The table below lists the density and volume per atom of 6 crystals of space group Ibam, calculated with PBEsol in the unnamed code. The mean atomic mass is obtained from the composition and does not depend on the calculations.

| crystal | density (g/cm³) | volume per atom (Å³) | mean atomic mass (u) |
|---|---|---|---|
| SiS2 | 1.95 | 26.1 | 30.7 |
| BeI2 | 4.13 | 35.2 | 87.6 |
| Zr | 6.75 | 22.4 | 91.2 |
| BeBr2 | 3.21 | 29.1 | 56.3 |
| SiSe2 | 3.60 | 28.6 | 62.0 |
| SiO2 | 2.54 | 13.1 | 20.0 |

There is a general tendency for the density to be higher in crystals with a higher mean atomic mass. Not every pair follows the trend, however. SiS2 has a higher mean atomic mass than SiO2, with 30.7 u compared with 20.0 u, but its density of 1.95 g/cm³ is lower than the 2.54 g/cm³ of SiO2. Although the atoms of SiS2 are heavier, it is the less dense of the two because they occupy more space, with a volume per atom of 26.1 Å³ against 13.1 Å³ for SiO2. Along the series SiO2 2.54 g/cm³, SiS2 1.95 g/cm³, SiSe2 3.60 g/cm³, in which a single element is exchanged for the one below it in its group, the density shows no steady trend.